Here are 9 point defects in crystals that contain silicon. We calculated their distance to the site's neighbours and change in volume per atom with SevenNet-0, using SevenNet.

| crystal | crystal structure | defect | mean distance to neighbours (Å) | change in volume (%) |
|---|---|---|---|---|
| Si3N4 | I-43d | Al-doped, cell of 28 atoms | 1.870 | 1.48 |
| CoNi2PdSi4 | Pm | 25% Pt | 2.443 | 2.95 |
| HfCoNiSi2 | I-4m2 | Ga-doped, cell of 25 atoms | 2.423 | 1.69 |
| UOs2Si2 | I4/mmm | Sb-doped, cell of 40 atoms | 2.665 | 2.03 |
| Mn3Co3Si2 | R-3m | 16.7% Cu | 2.437 | 0.31 |
| Cd2Si2As3P | C2 | Ag-doped, cell of 32 atoms | 2.596 | -0.68 |
| Pd2SiGe | Pmn2_1 | 12.5% Ga | 2.679 | -0.22 |
| SiGeO4 | Cmmm | F-doped, cell of 24 atoms | 2.016 | 1.83 |
| Si5Sn3 | Pm | 10% B | 2.205 | -5.46 |

For the change in volume per atom, the two ends are CoNi2PdSi4 with 25% Pt at 2.95 % and Si5Sn3 with 10% B at -5.46 %. The distance to the site's neighbours doesn't tell you much about the change in volume per atom here. They aren't related in any clear way.